Table of Fermi velocities for crystals that contain platinum

I calculated the Fermi velocities for 12 crystals that contain platinum with WC, using SIESTA, and list the results below. Before these calculations, I relaxed all structures with PBEsol. The mean atomic mass needs no calculation. I derived it from the formula of each crystal.

| crystal | structure | mean Fermi velocity (×10⁵ m/s) | mean atomic mass (u) |
|---|---|---|---|
| PtRu2W | Heusler | 3.84 | 145.3 |
| MnPt2Sb | Heusler | 5.67 | 141.7 |
| CuPt | R-3m | 7.69 | 129.3 |
| CoCuPt2 | I-4m2 | 2.67 | 128.2 |
| CoNiPt2 | I-4m2 | 2.90 | 126.9 |
| Mn2PtMo | F-43m | 2.48 | 100.2 |
| CoNi2Pt | Pmmm | 2.66 | 92.8 |
| Mn2CuPt | F-43m | 2.54 | 92.1 |
| FeNi2Pt | Cmmm | 2.80 | 92.1 |
| Fe2CoPt | Pmmm | 3.02 | 91.4 |
| Fe2NiPt | Pmmm | 4.27 | 91.4 |
| Fe3Pt | Cu3Au type | 3.27 | 90.7 |

At the top end of Fermi velocity is CuPt with 7.69 ×10⁵ m/s. At the bottom end is Mn2PtMo with 2.48 ×10⁵ m/s. There is no evident tendency linking mean atomic mass and Fermi velocity among these entries. With mean atomic mass values of 129.3 u and 128.2 u, CuPt and CoCuPt2 are almost equal in this respect, yet their Fermi velocity differs clearly: 7.69 ×10⁵ m/s against 2.67 ×10⁵ m/s.